### Crystals that contain zirconium and their volume per atom and density

This table gives volume per atom and density for 12 crystals that contain zirconium. The values are not measured. They were calculated with MACE-MPA-0, using MACE. Only the mean atomic mass does not come from the calculations. It is computed from the formula.

| crystal | structure | volume per atom (Å³) | mean atomic mass (u) | density (g/cm³) |
|---|---|---|---|---|
| ZrSi2SnO8 | I-4m2 | 11.19 | 33 | 4.9 |
| Zr3HfO8 | I4/mmm | 11.30 | 48 | 7.1 |
| Zr3NbN4 | P4/mmm | 11.95 | 53 | 7.3 |
| ZrHfAl4C5 | R3m | 12.08 | 40 | 5.5 |
| Zr3HfN4 | Cmmm | 12.09 | 64 | 8.7 |
| ZrSi3O8 | Pm | 14.25 | 25 | 2.9 |
| SrZrHfSnO6 | R3m | 14.90 | 57 | 6.4 |
| ZrHfCoP | Pm | 16.29 | 90 | 9.2 |
| LiZr2InNi | Cmmm | 18.66 | 73 | 6.5 |
| ZrHf2GeO8 | Pm | 19.86 | 54 | 4.5 |
| Zr3GeSn2 | Cm | 21.92 | 97 | 7.4 |
| ZrWS4 | P222_1 | 26.59 | 67 | 4.2 |

Of all crystals in the table, ZrWS4 has the largest volume per atom and ZrSi2SnO8 the smallest. The table shows a tendency for the mean atomic mass to increase with the volume per atom. Some crystals do not fit this tendency. The tendency does not hold for ZrSi3O8 and Zr3HfO8. For ZrSi3O8, the volume per atom is 14.25 Å³ and the mean atomic mass is 25 u. For Zr3HfO8, they are 11.30 Å³ and 48 u. So ZrSi3O8 has the larger volume per atom but the lower mean atomic mass.